Below are maximum atomic spin moment and density of states near the Fermi level of 13 crystals of three elements, all computed with WC in FLEUR. Before these calculations, each structure was relaxed with PBEsol.

| crystal | structure | max. spin moment of an atom (μB) | DOS within 0.2 eV of the Fermi level (states/eV per atom) |
|---|---|---|---|
| TiFeO3 | R3c | 3.5 | 0.41 |
| TiFeO3 | R-3 | 3.5 | 0.40 |
| Fe2CoPd3 | Amm2 | 2.9 | 0.98 |
| BiFeO3 | R3c | 2.7 | 0.60 |
| FeNi2Pd | R3m | 2.7 | 1.19 |
| Fe6NiPt | P4/mmm | 2.7 | 1.02 |
| Fe2Co3Ni3 | R-3m | 2.6 | 1.40 |
| MnCoTe2 | Pmma | 2.6 | 0.86 |
| GaFe3P | Pm-3m | 1.8 | 0.66 |
| TiMoTe4 | P4/mmm | 1.3 | 1.13 |
| Al2Co3Cu3 | Amm2 | 0.9 | 0.91 |
| Fe2MoB4 | Immm | 0.7 | 0.52 |
| BaCo2As2 | I4/mmm | 0.4 | 0.85 |

For MnCoTe2 and BaCo2As2, density of states near the Fermi level is nearly equal (0.86 states/eV per atom against 0.85 states/eV per atom), while maximum atomic spin moment differs clearly (2.6 μB against 0.4 μB). Here density of states near the Fermi level says little about maximum atomic spin moment. For the 3 crystals that contain oxygen, the mean maximum atomic spin moment comes to 3.2 μB. The remaining crystals give 1.9 μB.